## Band gap and maximum atomic spin moment of crystals of space group I-42m: Calculated Values

Calculated with HSE06 in VASP, the band gap and maximum atomic spin moment of 6 crystals of space group I-42m are collected in the table below. The crystal structures were relaxed beforehand with PBE. The mean atomic mass comes from the chemical formula, not from the calculations.

| crystal | band gap (eV) | max. spin moment of an atom (μB) | mean atomic mass (u) |
|---|---|---|---|
| NaMn2InS4 | 3.2 | 4.41 | 47 |
| Mn2InCuTe4 | 1.7 | 4.42 | 100 |
| LiMn2InTe4 | 2.3 | 4.43 | 93 |
| MnGa2Se4 | 1.8 | 4.44 | 73 |
| NaMn2InSe4 | 2.7 | 4.45 | 70 |
| NaMn2InTe4 | 2.4 | 4.45 | 95 |

The mean atomic mass does not follow the maximum atomic spin moment in any clear way here.

Such calculations leave open whether all of these crystals can be made. A few exist only on paper.